The table below lists the distance to the site's neighbours and density of states near the Fermi level of 11 point defects in crystals that contain copper, which I calculated with HISS in the unnamed code.

| crystal | crystal structure | defect | mean distance to neighbours (Å) | DOS within 0.4 eV of the Fermi level (states/eV per atom) |
|---|---|---|---|---|
| Cu3AsSe4 | I-42m | Mo-doped, cell of 32 atoms | 2.3473 | 0.086 |
| Ca2CuO3 | Immm | In-doped, cell of 30 atoms | 2.0206 | 0.102 |
| Sr2Cu3O5 | Cmmm | N-doped, cell of 40 atoms | 1.8651 | 0.125 |
| AlCuPt2 | P4/mmm | Sn-doped, cell of 32 atoms | 2.7529 | 0.176 |
| Nb2Al3Cu | P6_3/mmc | 16.7% Pd | 2.5009 | 0.215 |
| Cu3Sn | P6_3/mmc | Ni-doped, cell of 24 atoms | 2.6929 | 0.217 |
| CuRh2Si | Heusler | Pd-doped, cell of 32 atoms | 2.5453 | 0.218 |
| CuSn | NiAs type | Pt-doped, cell of 32 atoms | 2.6828 | 0.251 |
| TiAlCu2 | Heusler | Ni-doped, cell of 32 atoms | 2.5518 | 0.285 |
| CuPd2Sn | P4/mmm | 25% Pb | 2.8364 | 0.304 |
| Ti2Cu | I4/mmm | 11.1% Ni | 2.7549 | 0.345 |

I get the largest distance to the site's neighbours for CuPd2Sn with 25% Pb, at 2.8364 Å, and the smallest distance to the site's neighbours for N-doped Sr2Cu3O5, at 1.8651 Å. On the whole, the distance to the site's neighbours is larger where the density of states near the Fermi level is higher.

I note Pd-doped CuRh2Si against Sn-doped AlCuPt2 as an exception: the density of states near the Fermi level is 0.218 states/eV per atom vs. 0.176 states/eV per atom, so the density of states near the Fermi level of Pd-doped CuRh2Si is higher, while its distance to the site's neighbours, 2.5453 Å, is smaller than the 2.7529 Å I get for Sn-doped AlCuPt2. Among the entries, 3 crystals contain tin. Their mean distance to the site's neighbours is 2.7374 Å, while the others average 2.4173 Å.